Calculations with LDA in GPAW 26.7.0 provided the formation energy and minimum direct gap of 15 crystals that contain bismuth, which are listed in the table below.

```json
[
  {"crystal": "NaBiTe2", "structure": "R-3m", "formation energy (eV/atom)": -0.517, "minimum direct gap (eV)": 1.248},
  {"crystal": "LaSc2BiO6", "structure": "P-3m1", "formation energy (eV/atom)": -3.180, "minimum direct gap (eV)": 2.143},
  {"crystal": "NaLi2Bi", "structure": "Heusler", "formation energy (eV/atom)": -0.565, "minimum direct gap (eV)": 0.761},
  {"crystal": "ScNbCo2Bi2", "structure": "R3m", "formation energy (eV/atom)": -0.422, "minimum direct gap (eV)": 1.144},
  {"crystal": "K5AuBiP", "structure": "P6_3mc", "formation energy (eV/atom)": -0.432, "minimum direct gap (eV)": 0.468},
  {"crystal": "Sr2NbBiO6", "structure": "Amm2", "formation energy (eV/atom)": -2.656, "minimum direct gap (eV)": 1.270},
  {"crystal": "LiMgBi", "structure": "half-Heusler", "formation energy (eV/atom)": -0.481, "minimum direct gap (eV)": 0.679},
  {"crystal": "GaWBiO6", "structure": "P312", "formation energy (eV/atom)": -2.135, "minimum direct gap (eV)": 1.529},
  {"crystal": "Bi5SbTe5Se4", "structure": "Cm", "formation energy (eV/atom)": -0.246, "minimum direct gap (eV)": 0.148},
  {"crystal": "BiAsO4", "structure": "I4_1/a", "formation energy (eV/atom)": -1.578, "minimum direct gap (eV)": 3.004},
  {"crystal": "Cs2TlBiF6", "structure": "Fm-3m", "formation energy (eV/atom)": -2.560, "minimum direct gap (eV)": 2.288},
  {"crystal": "NbPb2BiO6", "structure": "Pmm2", "formation energy (eV/atom)": -1.902, "minimum direct gap (eV)": 1.409},
  {"crystal": "AlBiO3", "structure": "R-3c", "formation energy (eV/atom)": -2.417, "minimum direct gap (eV)": 2.661},
  {"crystal": "MgTiBi2O6", "structure": "R3", "formation energy (eV/atom)": -2.398, "minimum direct gap (eV)": 2.604},
  {"crystal": "NaBiO3", "structure": "R3c", "formation energy (eV/atom)": -1.417, "minimum direct gap (eV)": 0.718}
]
```

In general, a higher formation energy goes with a smaller minimum direct gap, although the trend is not strict. The comparison of BiAsO4 with Sr2NbBiO6 departs from the trend: the formation energy is -1.578 eV/atom for BiAsO4 and -2.656 eV/atom for Sr2NbBiO6, but the minimum direct gap is 3.004 eV and 1.270 eV, so BiAsO4 has the larger value. Among these crystals, Bi5SbTe5Se4 has the highest formation energy, at -0.246 eV/atom, and LaSc2BiO6 the lowest, at -3.180 eV/atom. Of the crystals in the table, 8 contain oxygen. Their mean formation energy is -2.210 eV/atom, against -0.746 eV/atom for the others.